Calculated defect formation energy and maximum gap near the Fermi level of oxygen interstitials

The table lists the defect formation energy and maximum gap near the Fermi level of 12 oxygen interstitials. All values were calculated with PBEsol in CP2K.

| crystal | crystal structure | defect | defect formation energy (eV) | max. gap near the Fermi level (eV) |
|---|---|---|---|---|
| Se | P3_121 | O interstitial, cell of 28 atoms | 0.1 | 0.3 |
| HfO2 | P2_1/c | O interstitial, cell of 25 atoms | 7.1 | 3.5 |
| CsBr | rock salt | O interstitial, cell of 33 atoms | 1.1 | 2.5 |
| GeO2 | Pa-3 | O interstitial, cell of 25 atoms | 4.6 | 0.8 |
| B6As | R-3m | O interstitial, cell of 57 atoms | −1.3 | 2.4 |
| Al2TeC | R3m | O interstitial, cell of 65 atoms | −2.4 | 0.3 |
| KSnAs | P6_3mc | O interstitial, cell of 25 atoms | −2.3 | 0.3 |
| Si2Ge5 | C2/m | O interstitial, cell of 29 atoms | −2.0 | 0.3 |
| SrTiO3 | P4mm | O interstitial, cell of 31 atoms | 1.4 | 1.8 |
| HfTi3O8 | P2/m | O interstitial, cell of 25 atoms | 2.4 | 1.9 |
| LiAlO2 | P4_12_12 | O interstitial, cell of 33 atoms | 1.5 | 3.8 |
| PbTe | rock salt | O interstitial, cell of 33 atoms | −0.4 | 0.4 |

Of the crystals in the table, 5 contain oxygen. For these, the maximum gap near the Fermi level averages 2.4 eV. For the rest, it averages 0.9 eV. The table shows a tendency. The maximum gap near the Fermi level mostly grows with the defect formation energy. Compare the O interstitial in GeO2 with the O interstitial in CsBr. The defect formation energy is higher for the O interstitial in GeO2 (4.6 eV against 1.1 eV). The maximum gap near the Fermi level is smaller for the O interstitial in GeO2 (0.8 eV against 2.5 eV). This runs against the tendency.

All defects here carry no charge. The energies refer to exchanging atoms with the pure elements.